# Results for crystals that contain nickel: formation energy, mean nearest-neighbour distance and density

We calculated the formation energy, mean nearest-neighbour distance and density of 15 crystals that contain nickel with PW91, running VASP, and the values are set out in the table below. The mean atomic mass was derived from the formula of each crystal rather than from the calculations.

```
crystal       structure  mean atomic mass (u)  formation energy (eV/atom)  mean nearest-neighbour distance (Å)  density (g/cm³)
CoNi2Sn6         I4/mmm                    99                      -0.153                                 2.71            7.971
NiCu5Sn6            R-3                    91                      -0.070                                 2.59            7.920
TiNiSn     half-Heusler                    75                      -0.542                                 2.58            7.093
ZrNi3          P6_3/mmc                    67                      -0.493                                 2.53            8.407
Ni3Pd            P4/mmm                    71                       0.035                                 2.50            9.677
AlNi               Pnma                    43                      -0.577                                 2.46            5.765
BeNiCu2          P4/mmm                    49                      -0.099                                 2.43            7.566
TaNi6SiGe           P-6                    70                      -0.262                                 2.42            9.516
NiAs2              Pa-3                    70                      -0.245                                 2.41            7.080
AlNi               Cmcm                    43                      -0.466                                 2.40            5.614
NiSi2          fluorite                    38                      -0.325                                 2.36            4.705
CoNiPtSi6          Imm2                    53                      -0.409                                 2.35            6.263
CoNi2Si6         I4/mmm                    38                      -0.399                                 2.33            4.823
CoNi2Si6           Immm                    38                      -0.401                                 2.33            4.838
Ni6AsP2             P-6                    54                      -0.418                                 2.30            7.687
```

The highest density in the table was that of Ni3Pd, 9.677 g/cm³, and the lowest was that of NiSi2, 4.705 g/cm³. In most cases, a crystal with a higher density than another also had a higher mean atomic mass. One exception was ZrNi3: its density was higher than that of TiNiSn (8.407 g/cm³ against 7.093 g/cm³), yet its mean atomic mass, 67 u, was lower than the 75 u of TiNiSn. The lower density of TiNiSn came from the space its atoms occupied. Its volume per atom of 17.6 Å³ exceeded the 13.2 Å³ of ZrNi3 by enough to outweigh the heavier atoms of TiNiSn, as density is the mean atomic mass divided by that volume. For the 5 crystals that contain silicon, the mean density was 6.029 g/cm³. For the rest of the table it was 7.478 g/cm³.